This section treats 12 films with (010) faces. The table gives their electron affinity, ionisation energy, minimum direct gap and surface energy, each computed with r2SCAN in VASP.

| crystal | crystal structure | film | electron affinity (eV) | ionisation energy (eV) | minimum direct gap (eV) | surface energy (J/m²) |
|---|---|---|---|---|---|---|
| SnPb4Te2S3(010) | I4mm | 12.5 Å | 3.299 | 3.943 | 0.6 | 0.08 |
| CaCl2(010) | Pnnm | 6.5 Å | 2.042 | 8.081 | 6.1 | 0.31 |
| BaCl2(010) | Pnma | 9.4 Å | 1.231 | 7.005 | 5.8 | 0.32 |
| CdSb(010) | Pbca | 12.4 Å | 3.881 | 4.625 | 0.9 | 0.39 |
| NbAlO4(010) | Pbcn | 5.6 Å | 3.434 | 7.761 | 4.4 | 0.87 |
| AlGaAsP(010) | Cm | 11.8 Å | 4.187 | 5.576 | 1.9 | 0.88 |
| TiGeO4(010) | Cmmm | 13.0 Å | 6.363 | 8.114 | 1.8 | 1.07 |
| Sc4AlN5(010) | Immm | 4.4 Å | 2.433 | 3.638 | 1.2 | 1.20 |
| MgZnO2(010) | Cm | 8.2 Å | 3.241 | 5.826 | 2.6 | 1.38 |
| HfTiO4(010) | P2_12_12 | 7.6 Å | 3.801 | 6.778 | 3.0 | 1.53 |
| ScAlN2(010) | Pna2_1 | 3.4 Å | 1.983 | 4.471 | 2.5 | 1.73 |
| SiGeN2O(010) | Cc | 8.5 Å | 3.970 | 6.801 | 2.9 | 2.01 |

A larger minimum direct gap tends to go with a higher ionisation energy in this table. One exception concerns HfTiO4(010) and TiGeO4(010): HfTiO4(010) has the larger minimum direct gap, 3.0 eV compared with 1.8 eV, but its ionisation energy, 6.778 eV, is lower than the 8.114 eV of TiGeO4(010). Among these crystals, TiGeO4(010) has the highest ionisation energy, 8.114 eV, and Sc4AlN5(010) the lowest, 3.638 eV.